# Crystals that contain iridium: density of states near the Fermi level, formation energy and maximum zone-centre phonon frequency without LO shift

We calculated the density of states near the Fermi level, formation energy and maximum zone-centre phonon frequency without LO shift of 6 crystals that contain iridium. The method was vdW-DF-cx, and the program was SIESTA.

```
crystal   structure  DOS within 0.2 eV of the Fermi level (states/eV per atom)  formation energy (eV/atom)  max. phonon at Γ, no LO shift (cm⁻¹)
CuIr         P4/mmm                                                      1.531                        0.28                                250.81
InCuAgIr       Pmmm                                                      0.275                        0.07                                214.93
TiIrO4         Cmmm                                                      0.367                       -2.08                                776.33
KLuIrO4        I4mm                                                      0.681                       -1.94                                715.56
IrO2         rutile                                                      0.473                       -1.01                                763.35
CuIr        WC type                                                      1.158                        0.15                                246.33
```

CuIr (P4/mmm) has the highest formation energy in the table, 0.28 eV/atom. TiIrO4 has the lowest, -2.08 eV/atom. Crystals with a higher maximum zone-centre phonon frequency without LO shift mostly have a lower formation energy. There are exceptions. Compare CuIr (P4/mmm) and InCuAgIr: maximum zone-centre phonon frequency without LO shift 250.81 cm⁻¹ and 214.93 cm⁻¹, formation energy 0.28 eV/atom and 0.07 eV/atom. Here the crystal with the higher maximum zone-centre phonon frequency without LO shift has the higher formation energy, against the trend. Compare TiIrO4 with IrO2. Their maximum zone-centre phonon frequency without LO shift is close, 776.33 cm⁻¹ and 763.35 cm⁻¹. But the formation energy is -2.08 eV/atom for TiIrO4 and -1.01 eV/atom for IrO2.